### Overview of c-axis lattice thermal conductivity at 300 K and mean nearest-neighbour distance for crystals that contain arsenic

For 7 crystals that contain arsenic, the table lists c-axis lattice thermal conductivity at 300 K and mean nearest-neighbour distance. These are calculated values, obtained with PET-OMat-S+D3(BJ) in UPET 0.3.1. The mean atomic mass isn't a calculated result, of course: it follows directly from the formula.

| crystal | c-axis lattice thermal conductivity at 300 K (W/(m K)) | mean nearest-neighbour distance (Å) | mean atomic mass (u) |
|---|---|---|---|
| Al2InAs3 (I-4m2) | 14 | 2.491 | 65.6 |
| Al2BAs3 (P3m1) | 27 | 2.265 | 48.3 |
| Al2AsP (P3m1) | 37 | 2.388 | 40.0 |
| NaBeAs (P6_3/mmc) | 3 | 2.485 | 35.6 |
| Al2Ga4Sb3As3 (P3m1) | 12 | 2.519 | 76.9 |
| GaAs (wurtzite) | 32 | 2.459 | 72.3 |
| Ga2BiAs (P-4m2) | 7 | 2.566 | 105.8 |

- Of all the crystals here, Ga2BiAs has the largest mean nearest-neighbour distance (2.566 Å) and Al2BAs3 the smallest (2.265 Å).
- If you compare two crystals, the one with the higher c-axis lattice thermal conductivity at 300 K usually has the smaller mean nearest-neighbour distance.
- Al2Ga4Sb3As3 has a higher c-axis lattice thermal conductivity at 300 K than NaBeAs (12 W/(m K) against 3 W/(m K)), but its mean nearest-neighbour distance, 2.519 Å, is larger than that of NaBeAs, 2.485 Å.